The following table brings together 14 crystals of space group Cmc2_1, with band gap, formation energy, density and mean nearest-neighbour distance for each, as calculated with PBEsol in the unnamed program.

| crystal | band gap (eV) | formation energy (eV/atom) | density (g/cm³) | mean nearest-neighbour distance (Å) |
|---|---|---|---|---|
| WMo2N3 | 0.00 | -0.535 | 11.761 | 2.15 |
| Hf2GeN2O3 | 2.02 | -2.064 | 8.017 | 1.98 |
| TaZn2N3 | 2.23 | -0.568 | 7.877 | 1.95 |
| NbBiO4 | 2.31 | -2.162 | 7.378 | 2.01 |
| Hf2N2O | 3.31 | -2.023 | 6.704 | 1.97 |
| LaSbO4 | 2.31 | -2.392 | 6.628 | 2.04 |
| In3AsN2 | 0.00 | 0.010 | 6.591 | 2.25 |
| InB2N3 | 0.83 | -0.407 | 5.968 | 1.67 |
| Ga3Sb2As | 0.00 | -0.158 | 5.519 | 2.52 |
| Sr2MgSb2 | 0.76 | -0.941 | 4.456 | 3.03 |
| Mg2SbN3 | 1.44 | -0.440 | 4.343 | 2.01 |
| Mg2AsN3 | 2.61 | -0.573 | 3.810 | 1.88 |
| HfSiO4 | 4.91 | -3.048 | 3.252 | 1.68 |
| Mg2PN3 | 3.59 | -1.037 | 3.107 | 1.78 |

As a rule, crystals with a larger band gap here have a lower formation energy, though the pattern is not without exceptions. The comparison between Mg2AsN3 and Hf2GeN2O3 breaks the pattern. The band gap is 2.61 eV for Mg2AsN3 and 2.02 eV for Hf2GeN2O3, but the formation energy of Mg2AsN3, -0.573 eV/atom, is higher than the -2.064 eV/atom found for Hf2GeN2O3. At one end of the range stands In3AsN2, whose formation energy of 0.010 eV/atom is the highest here. At the other end is HfSiO4, with -3.048 eV/atom. Going down the group for one element while the rest stays fixed pushes the formation energy upwards without interruption: Mg2PN3 -1.037 eV/atom, Mg2AsN3 -0.573 eV/atom, Mg2SbN3 -0.440 eV/atom.